PBE calculations in CP2K 2026.2 give the elastic constant C11, density and elastic constant C12 shown below for 15 crystals of three elements. The mean atomic mass is not a calculated result but follows from the formula.

```
crystal          structure  C11 (GPa)  density (g/cm³)  C12 (GPa)  mean atomic mass (u)
InPS4                  I-4         32            2.939          4                  45.7
CsAlS2               Fd-3m         46            2.800         34                  56.0
Li2PtC2              P-3m1         50            5.610         24                  46.6
ZnCd2Te3              P3m1         59            5.408         26                 112.2
Y2MgSe4             spinel         66            4.274         44                  74.0
Ca3GeP               Pm-3m         79            2.325         12                  44.8
LiIn2Pd            Heusler         80            7.684         61                  85.8
TaSiGe2              P-4m2         85            6.117         50                  88.6
CaHfS3                 R32        100            4.409         56                  62.9
Al2SbAs               P3m1        104            3.867         36                  62.7
GeSn2C               P-4m2        112            5.829         40                  80.5
YInCu2             Heusler        122            7.401         66                  82.7
In3AsN2              I-4m2        122            6.143         66                  74.6
CaSnO3    cubic perovskite        265            5.063         66                  41.4
Si4SnC5                R3m        413            4.155         88                  29.1
```

Si4SnC5 shows the highest elastic constant C12 here (88 GPa), while InPS4 shows the lowest (4 GPa). Broadly, a crystal with a higher elastic constant C12 also has a higher elastic constant C11. This does not hold for LiIn2Pd and GeSn2C. Although LiIn2Pd has the higher elastic constant C12 (61 GPa against 40 GPa), its elastic constant C11 of 80 GPa is lower than the 112 GPa of GeSn2C. For the 3 entries that contain tin, the mean elastic constant C12 comes to 65 GPa, compared with 40 GPa for the rest.